### Crystals of space group I-42d: band gaps

The band gaps given here for 6 crystals of space group I-42d are computed values. They come from mBJ calculations carried out with VASP. The crystal structures were relaxed beforehand with PBEsol. Unlike the other columns, the mean atomic mass is not computed. It is fixed by the composition.

| crystal | mean atomic mass (u) | band gap (eV) |
|---|---|---|
| ZnSiAs2 | 61 | 1.7 |
| GaCuTe2 | 97 | 1.1 |
| Si2GeN4 | 26 | 4.4 |
| ZnGeAs2 | 72 | 1.1 |
| BeSiN2 | 16 | 5.1 |
| ZnSnAs2 | 83 | 0.8 |

There is an inverse tendency between mean atomic mass and band gap. Crystals with a higher mean atomic mass mostly show a smaller band gap. An example against the trend is GaCuTe2. Its mean atomic mass of 97 u exceeds the 83 u of ZnSnAs2. Its band gap of 1.1 eV is nonetheless larger than that of ZnSnAs2, which is 0.8 eV. Of all crystals listed, BeSiN2 has the largest band gap (5.1 eV). ZnSnAs2 has the smallest band gap (0.8 eV). The band gap drops steadily along ZnSiAs2 1.7 eV, ZnGeAs2 1.1 eV, ZnSnAs2 0.8 eV. Only one element changes, moving down a single group. Averaged over the 3 crystals that contain silicon, the band gap is 3.7 eV. Averaged over the rest, it is 1.0 eV.